### Computed density and volume per atom for crystals of space group P3m1

I calculated the density and volume per atom of 10 crystals of space group P3m1 with r2SCAN in VASP, and the table below lists the results. Mean atomic masses follow from the formulas alone.

```json
[
  {"crystal": "Cd2HgTe2S", "density (g/cm³)": 6.2, "mean atomic mass (u)": 118.78, "volume per atom (Å³)": 31.987},
  {"crystal": "Ga2In2SbAs3", "density (g/cm³)": 5.5, "mean atomic mass (u)": 89.45, "volume per atom (Å³)": 27.229},
  {"crystal": "RuWCN", "density (g/cm³)": 12.7, "mean atomic mass (u)": 77.73, "volume per atom (Å³)": 10.203},
  {"crystal": "Ge3Sn", "density (g/cm³)": 5.4, "mean atomic mass (u)": 84.15, "volume per atom (Å³)": 25.801},
  {"crystal": "WSi2C3", "density (g/cm³)": 6.8, "mean atomic mass (u)": 46.01, "volume per atom (Å³)": 11.199},
  {"crystal": "InAg3Au3Sn", "density (g/cm³)": 12.7, "mean atomic mass (u)": 143.51, "volume per atom (Å³)": 18.695},
  {"crystal": "In2SbAs", "density (g/cm³)": 5.6, "mean atomic mass (u)": 106.58, "volume per atom (Å³)": 31.819},
  {"crystal": "Ta3Nb3V2N8", "density (g/cm³)": 10.4, "mean atomic mass (u)": 64.72, "volume per atom (Å³)": 10.322},
  {"crystal": "AlWC2", "density (g/cm³)": 7.7, "mean atomic mass (u)": 58.71, "volume per atom (Å³)": 12.621},
  {"crystal": "Hg4Se3S", "density (g/cm³)": 7.7, "mean atomic mass (u)": 133.92, "volume per atom (Å³)": 28.822}
]
```

Of all rows, Cd2HgTe2S shows the largest volume per atom, at 31.987 Å³. The smallest volume per atom belongs to RuWCN, at 10.203 Å³. On the whole the volume per atom goes up with the mean atomic mass, with some exceptions. I note InAg3Au3Sn as an exception. Against In2SbAs, it has the higher mean atomic mass (143.51 u against 106.58 u), while its volume per atom is smaller (18.695 Å³ against 31.819 Å³). The 3 crystals that contain carbon have a mean volume per atom of 11.341 Å³, the others one of 24.954 Å³.